The table summarizes the maximum atomic spin moment, density of states near the Fermi level and distance to the site's neighbours computed for 8 point defects in crystals that contain nickel, using the PBEsol method as implemented in VASP.

```
crystal    crystal structure                                              defect  max. spin moment of an atom (μB)  DOS within 0.4 eV of the Fermi level (states/eV per atom)  mean distance to neighbours (Å)
AlNi                    R-3m                                            6.25% Co                               0.1                                                       0.52                            2.585
Al3CoNiIr               P4mm                                            16.7% Ge                               0.5                                                       0.42                            2.702
Fe2NiB3                 Cmcm                                            12.5% Mn                               1.4                                                       0.60                            2.112
BaNiS2                P4/nmm                                            12.5% Fe                               1.9                                                       0.53                            2.266
CoNi                  P4/mmm                                              25% Fe                               2.5                                                       1.10                            2.455
FeNi                  P4/mmm  6.25% Pt, +0.75% biaxial strain in the (001) plane                               2.6                                                       0.80                            2.546
FeNi3             Cu3Au type                                              25% Zn                               2.8                                                       0.81                            2.490
Fe5Ni4Pt              P4/mmm                                              20% Mn                               3.0                                                       0.92                            2.525
```

In most cases, the maximum atomic spin moment is larger where the density of states near the Fermi level is higher. An exception is provided by CoNi with 25% Fe and FeNi3 with 25% Zn: CoNi with 25% Fe has the higher density of states near the Fermi level (1.10 states/eV per atom against 0.81 states/eV per atom), yet its maximum atomic spin moment is smaller (2.5 μB against 2.8 μB).